**Record of density of states near the Fermi level, density and formation energy for crystals of space group P4/mmm**

Below: density of states near the Fermi level, density and formation energy for 10 crystals of space group P4/mmm, as calculated with PBEsol in VASP.

| crystal | DOS within 0.2 eV of the Fermi level (states/eV per atom) | density (g/cm³) | formation energy (eV/atom) |
|---|---|---|---|
| FeAuPt2 | 0.973 | 17.975 | −0.032 |
| ZnTlPt2 | 0.446 | 16.782 | −0.177 |
| Au4BN2Cl | 0.188 | 11.594 | 0.533 |
| NiPd | 1.622 | 10.879 | 0.037 |
| FeCoNi5Pd | 1.327 | 9.616 | 0.003 |
| LaLuN2 | 0.121 | 9.005 | −1.519 |
| VCo4Ni5 | 1.390 | 8.950 | 0.083 |
| LiZn4Bi2P | 0.182 | 5.620 | 0.073 |
| Li3Ag2 | 0.322 | 5.019 | −0.157 |
| Sr2MgPdO4 | 0.432 | 4.441 | −1.781 |

The formation energy was highest for Au4BN2Cl (0.533 eV/atom) and lowest for Sr2MgPdO4 (−1.781 eV/atom). In this table, knowing the formation energy of a crystal said little about its density of states near the Fermi level.